I calculated the surface energy and band gap for 10 films that contain tellurium with r2SCAN, using the unnamed code, and list the results below.

| crystal | crystal structure | film | surface energy (J/m²) | band gap (eV) |
|---|---|---|---|---|
| GaBiTeO6(11-20) | P312 | 10.4 Å | 1.151 | 2.574 |
| MgZn2Cd2Te5(11-20) | R3m | 8.9 Å | 0.273 | 2.190 |
| SrCaTe2(110) | P4/mmm | 16.2 Å | 0.329 | 2.175 |
| ZnCdTe2(010) | Cm | 8.8 Å | 0.270 | 2.043 |
| Cd2Hg3Te3Se2(010) | Cm | 4.6 Å | 0.172 | 1.785 |
| ThBaTe4(110) | C2/m | 5.7 Å | 0.420 | 1.374 |
| Cd2Hg2Te3Se(11-20) | R3m | 6.9 Å | 0.228 | 1.261 |
| Hg5Te2S3(11-20) | R3m | 8.8 Å | 0.085 | 1.139 |
| Y5AuTe4(001) | I4/m | 6.1 Å | 0.536 | 0.000 |
| La4InTe3(100) | I4/mmm | 9.6 Å | 0.526 | 0.000 |

In this set, knowing the surface energy of a crystal tells little about its band gap.